Here are 7 crystals of space group P-3m1 with their density and volume per atom. The values were calculated with PET-OMat-S, using UPET. The mean atomic mass column did not need any calculation, since it comes straight from the chemical formula.

| crystal | density (g/cm³) | volume per atom (Å³) | mean atomic mass (u) |
|---|---|---|---|
| SiGe2 | 4.25 | 22.58 | 57.8 |
| CaAl2Si2 | 2.35 | 21.24 | 30.0 |
| Li2CuCl3 | 3.01 | 16.91 | 30.6 |
| Ba3SrMn4O12 | 5.76 | 13.13 | 45.6 |
| Zr2TaC3 | 8.94 | 12.36 | 66.6 |
| Fe2Si | 7.26 | 10.66 | 46.6 |
| MnCo2 | 9.35 | 10.23 | 57.6 |

There is a tendency for a larger volume per atom to go with a lower density. It is a tendency, not a strict rule. Compare SiGe2 with CaAl2Si2: the volume per atom is 22.58 Å³ for SiGe2 and 21.24 Å³ for CaAl2Si2, so SiGe2 has the larger volume per atom. Even so, its density of 4.25 g/cm³ is higher than the 2.35 g/cm³ of CaAl2Si2. Although each atom in SiGe2 takes up more room than in CaAl2Si2, SiGe2 is denser. Its atoms are heavier on average, 57.8 u against 30.0 u, and because density is mean atomic mass divided by volume per atom, that difference outweighs the larger volume. Among the 3 crystals that contain silicon, the volume per atom averages 18.16 Å³, while the other crystals average 13.16 Å³.